# Band gap and volume per atom for a set of crystals of space group P-4m2 that contain oxygen

The table lists the band gap and volume per atom of 6 crystals of space group P-4m2 that contain oxygen, calculated with PBE in the unnamed code.

| crystal | band gap (eV) | volume per atom (Å³) |
|---|---|---|
| Si3O2 | 0.0 | 13.96 |
| LaO4 | 0.0 | 22.05 |
| Zn4SO3 | 0.1 | 13.98 |
| Sb2Te3O2 | 0.3 | 50.27 |
| MgZn5O6 | 1.0 | 12.29 |
| Mg3CdSe2O2 | 1.1 | 18.59 |

The band gap does not follow the volume per atom in any evident way in this table. In the table, Sb2Te3O2 has the largest volume per atom, at 50.27 Å³, and MgZn5O6 has the smallest volume per atom, at 12.29 Å³.